## Substitution energy and change in volume per atom of phosphorus-doped crystals

We calculated substitution energy and change in volume per atom for 12 phosphorus-doped crystals. All values come from PET-MAD-S 1.6 calculations carried out in UPET.

```
crystal,crystal structure,defect,substitution energy (eV),change in volume (%)
WMo3N4,P-6m2,"P-doped, cell of 32 atoms",1.947,3.316
Nb2GaC,P6_3/mmc,"P-doped, cell of 32 atoms",1.186,2.710
TaSiC2,P3m1,"P-doped, cell of 32 atoms",1.382,1.945
ZnS,wurtzite,"P-doped, cell of 36 atoms",2.310,0.433
Hg4Se3S,P3m1,"P-doped, cell of 32 atoms",1.036,-0.219
Si15Ge,Cm,"P-doped, cell of 48 atoms",0.102,-0.393
Si3Ge,P-6m2,"P-doped, cell of 32 atoms",-0.004,-0.584
Ga4As3N,P-43m,"P-doped, cell of 32 atoms",-0.247,-0.780
BaZn2As2,I4/mmm,"P-doped, cell of 25 atoms",-0.027,-0.784
Si2Ge5Sn,P3m1,"P-doped, cell of 32 atoms",0.055,-1.898
Ti3Sb,Pm-3n,"P-doped, cell of 32 atoms",-0.785,-2.001
Ga3Sb2As,P3m1,"P-doped, cell of 24 atoms",-0.366,-3.029
```

On the whole, substitution energy and change in volume per atom rise together in this table: where the substitution energy is higher, the change in volume per atom is mostly larger too. The comparison of P-doped ZnS with P-doped Nb2GaC runs against the tendency: the substitution energy of P-doped ZnS is higher (2.310 eV against 1.186 eV), whereas its change in volume per atom is smaller (0.433 % against 2.710 %). Here, too, the tendency does not hold. For P-doped Si2Ge5Sn, the substitution energy is higher than for P-doped Ga4As3N (0.055 eV and -0.247 eV), whereas the change in volume per atom is smaller (-1.898 % and -0.780 %). Of all the entries, P-doped ZnS reaches the highest substitution energy and P-doped Ti3Sb the lowest, with 2.310 eV and -0.785 eV respectively. Only neutral defects are considered, and their energies are defined for exchange of atoms with the pure elements.